# Magnetocrystalline anisotropy energy and mean nearest-neighbour distance for a set of crystals that contain manganese

This table records the magnetocrystalline anisotropy energy and mean nearest-neighbour distance calculated for 9 crystals that contain manganese. GPAW 26.7.0 was used with PBEsol throughout.

| crystal | structure | magnetic anisotropy, positive for an easy axis (meV/atom) | mean nearest-neighbour distance (Å) |
|---|---|---|---|
| MnGe2 | I4/mcm | -0.03 | 2.51 |
| MnPd7 | Cmmm | -0.01 | 2.71 |
| MnCo2Ge | Heusler | 0.00 | 2.45 |
| Mn3Ge | Cu3Au type | 0.00 | 2.55 |
| Mn3FeIr12 | Im-3m | 0.00 | 2.66 |
| MnTe | zinc blende | 0.00 | 2.70 |
| MnPt7 | Cmmm | 0.06 | 2.72 |
| KMnSb | P4/nmm | 0.15 | 2.95 |
| RbMnSb | P4/nmm | 0.16 | 3.01 |

No crystal in the table had a magnetocrystalline anisotropy energy above that of RbMnSb, which was 0.16 meV/atom, or below that of MnGe2, which was -0.03 meV/atom. The mean nearest-neighbour distance tended to follow the magnetocrystalline anisotropy energy. Crystals whose magnetocrystalline anisotropy energy was higher generally showed a larger mean nearest-neighbour distance. One counterexample was MnCo2Ge, whose magnetocrystalline anisotropy energy of 0.00 meV/atom was higher than that of MnPd7, at -0.01 meV/atom. Its mean nearest-neighbour distance, 2.45 Å, was nevertheless smaller than the 2.71 Å found for MnPd7. A mean magnetocrystalline anisotropy energy of -0.01 meV/atom was found for the 3 crystals that contain germanium, compared with 0.06 meV/atom for the remaining ones.